# Band gap, ionisation energy and electron affinity across a set of films with (100) faces

For 15 films with (100) faces, we calculated the band gap, ionisation energy and electron affinity with HSE06, running VASP. Here is what came out. All geometries come from an earlier relaxation with PBEsol.

| crystal | crystal structure | film | band gap (eV) | ionisation energy (eV) | electron affinity (eV) |
|---|---|---|---|---|---|
| GaPO4(100) | I-4 | 4.9 Å | 4.85 | 9.5 | 4.6 |
| ZrO2(100) | P4_2/nmc | 7.2 Å | 5.09 | 6.9 | 1.8 |
| HgTe(100) | zinc blende | 11.5 Å | 1.00 | 5.2 | 4.2 |
| Ti2CO2(100) | I-4m2 | 9.8 Å | 0.88 | 4.7 | 3.8 |
| Si3GeSn2(100) | Imm2 | 6.2 Å, H-capped | 1.74 | 5.0 | 3.3 |
| LaTeF(100) | P4/nmm | 4.3 Å | 2.91 | 5.9 | 3.0 |
| Ga3In3SbAs5(100) | – | 12 Å, Sb at the surface | 1.66 | 5.3 | 3.6 |
| BaBiBrO2(100) | I4mm | 4.1 Å | 3.77 | 6.3 | 2.5 |
| In3Sb2As(100) | I-4m2 | 9.1 Å | 1.26 | 5.0 | 3.7 |
| SiGeSn(100) | C2/m | 12.4 Å, H-capped | 1.11 | 4.8 | 3.6 |
| Al5Sb3As2(100) | I-4m2 | 8.5 Å | 1.35 | 5.3 | 4.0 |
| CsHF2(100) | – | 9 Å, F at the surface | 8.11 | 9.1 | 0.9 |
| SnPb2TeSe2(100) | Imm2 | 8.7 Å | 1.09 | 4.8 | 3.7 |
| Al6AsP4N(100) | – | 8 Å, N at the surface | 2.10 | 5.8 | 3.7 |
| Al3SbAs2(100) | Imm2 | 6.2 Å | 0.71 | 5.6 | 4.9 |

None of the other crystals reaches the ionisation energy of GaPO4(100), which is 9.5 eV, and none goes below that of Ti2CO2(100), which is 4.7 eV. As a rough rule here, the higher the ionisation energy, the larger the band gap. Al3SbAs2(100) and Si3GeSn2(100) go against this. The ionisation energy of Al3SbAs2(100) is higher (5.6 eV versus 5.0 eV), but its band gap, 0.71 eV, is smaller than the 1.74 eV of Si3GeSn2(100).